# Results for crystals that contain molybdenum: Young's modulus, elastic constant C12, volume per atom and Debye temperature

This table collects calculated Young's modulus, elastic constant C12, volume per atom and Debye temperature for 9 crystals that contain molybdenum. The calculations used PET-OMAD-S and were carried out in UPET 0.3.1.

| crystal | structure | Young's modulus (GPa) | C12 (GPa) | volume per atom (Å³) | elastic Debye temperature (K) |
|---|---|---|---|---|---|
| HfTi2Mo3N6 | P3m1 | 437.49 | 160.2 | 10.0 | 677.1 |
| TaMo3N4 | P-3m1 | 500.66 | 208.0 | 10.0 | 657.0 |
| TaMoC2 | P-3m1 | 504.91 | 157.7 | 10.8 | 627.1 |
| WMoO6 | P4/nmm | 203.21 | 177.5 | 13.9 | 522.1 |
| Li2MoO4 | spinel | 112.01 | 60.5 | 10.6 | 507.9 |
| LiMoS2 | R-3m | 106.24 | 38.4 | 14.8 | 401.8 |
| Ti2RuMo | P4/mmm | 152.52 | 140.8 | 14.7 | 356.0 |
| Pd5Mo | P-62m | 195.20 | 177.9 | 14.5 | 336.8 |
| Mo6SbSe8 | R-3 | 88.73 | 36.6 | 20.0 | 265.0 |

Ranked by volume per atom, the crystals largely fall in the reverse order in Debye temperature, but the match is not exact. LiMoS2 is an exception to this: its volume per atom is larger than that of Pd5Mo (14.8 Å³ against 14.5 Å³), yet its Debye temperature is higher (401.8 K against 336.8 K).